The following table gives calculated values for 10 crystals with the zinc-blende structure: the isotopically pure lattice thermal conductivity at 300 K, lattice parameter a and transverse speed of sound, obtained with PBEsol in Quantum ESPRESSO 7.5.

```json
[
  {"crystal": "AlSb", "lattice thermal conductivity at 300 K, single isotopes (W/(m K))": 43, "a (Å)": 6.155, "transverse speed of sound (km/s)": 2.616},
  {"crystal": "BSb", "lattice thermal conductivity at 300 K, single isotopes (W/(m K))": 635, "a (Å)": 5.225, "transverse speed of sound (km/s)": 3.744},
  {"crystal": "ZnO", "lattice thermal conductivity at 300 K, single isotopes (W/(m K))": 56, "a (Å)": 4.551, "transverse speed of sound (km/s)": 2.595},
  {"crystal": "BeO", "lattice thermal conductivity at 300 K, single isotopes (W/(m K))": 439, "a (Å)": 3.803, "transverse speed of sound (km/s)": 7.135},
  {"crystal": "InAs", "lattice thermal conductivity at 300 K, single isotopes (W/(m K))": 24, "a (Å)": 6.088, "transverse speed of sound (km/s)": 2.144},
  {"crystal": "BeS", "lattice thermal conductivity at 300 K, single isotopes (W/(m K))": 209, "a (Å)": 4.839, "transverse speed of sound (km/s)": 5.242},
  {"crystal": "AlAs", "lattice thermal conductivity at 300 K, single isotopes (W/(m K))": 74, "a (Å)": 5.674, "transverse speed of sound (km/s)": 3.273},
  {"crystal": "ZnSe", "lattice thermal conductivity at 300 K, single isotopes (W/(m K))": 21, "a (Å)": 5.630, "transverse speed of sound (km/s)": 2.311},
  {"crystal": "AlN", "lattice thermal conductivity at 300 K, single isotopes (W/(m K))": 277, "a (Å)": 4.376, "transverse speed of sound (km/s)": 6.082},
  {"crystal": "SiC", "lattice thermal conductivity at 300 K, single isotopes (W/(m K))": 541, "a (Å)": 4.356, "transverse speed of sound (km/s)": 7.622}
]
```

No crystal in the table has a transverse speed of sound above that of SiC, which is 7.622 km/s, and none has one below that of InAs, which is 2.144 km/s. On the whole, the isotopically pure lattice thermal conductivity at 300 K and the transverse speed of sound rise together: where the isotopically pure lattice thermal conductivity at 300 K is higher, the transverse speed of sound is mostly higher too. Not every pair follows the tendency. BSb has the higher isotopically pure lattice thermal conductivity at 300 K (635 W/(m K), compared with 439 W/(m K) for BeO), yet its transverse speed of sound is lower (3.744 km/s, compared with 7.135 km/s).